## Maximum shift of a host atom, outward shift of the neighbours and defect formation energy of point defects in crystals that contain tin

For 12 point defects in crystals that contain tin, maximum shift of a host atom, outward shift of the neighbours and defect formation energy were calculated with PET-MAD-S 1.6 in UPET 0.3.1 and are tabulated below.

| crystal | crystal structure | defect | max. shift of a host atom (Å) | mean outward shift of neighbours (Å) | defect formation energy (eV) |
|---|---|---|---|---|---|
| GeSnSe4 | I-4 | Sn vacancy, +0.8% biaxial strain in the (001) plane, cell of 29 atoms | 1.61 | -0.540 | 3.31 |
| ZrSn3S8 | R-3m | Sn vacancy, cell of 23 atoms | 0.83 | -0.192 | 2.95 |
| Ge5Sn3 | R3m | Sn vacancy (site 1 of 3), cell of 31 atoms | 0.42 | -0.402 | 2.87 |
| Si3Ge4Sn | P3m1 | Si vacancy (site 3 of 3), cell of 31 atoms | 0.39 | -0.214 | 3.01 |
| Si2Sn | P3m1 | Si vacancy (next to 1 Si and 3 Sn), cell of 23 atoms | 0.34 | -0.280 | 2.11 |
| Pt3Sn4 | R-3m | Sn vacancy (7-fold site), cell of 27 atoms | 0.25 | -0.048 | 1.21 |
| Ag6SnSb | Pmm2 | Sb-on-Ag antisite (site 3 of 4), cell of 32 atoms | 0.20 | 0.082 | 1.04 |
| Si7Sn | Pm | Si-on-Sn antisite, −1% biaxial strain in the (001) plane, cell of 32 atoms | 0.18 | -0.178 | -0.76 |
| CdSnAs2 | I-42d | As-on-Sn antisite, cell of 32 atoms | 0.14 | -0.138 | 1.09 |
| Si5GeSn2 | P-42m | Sn-on-Ge antisite, cell of 32 atoms | 0.14 | 0.141 | 0.24 |
| CuAuSn2 | R3 | Cu vacancy (site 1 of 3), cell of 23 atoms | 0.11 | -0.040 | 0.26 |
| NiAg2Sn | P4/nmm | Ag vacancy (13-fold site), cell of 31 atoms | 0.07 | -0.046 | 0.53 |

The Sn-on-Ge antisite in Si5GeSn2 has the largest outward shift of the neighbours (0.141 Å), the Sn vacancy in GeSnSe4 the smallest (-0.540 Å). Maximum shift of a host atom and outward shift of the neighbours tend to move in opposite directions across the table. The Sb-on-Ag antisite in Ag6SnSb and the As-on-Sn antisite in CdSnAs2 run against this trend. The maximum shift of a host atom of the Sb-on-Ag antisite in Ag6SnSb is larger (0.20 Å against 0.14 Å), but its outward shift of the neighbours is larger (0.082 Å against -0.138 Å).

Only neutral defects are considered, with atoms exchanged with the pure elements.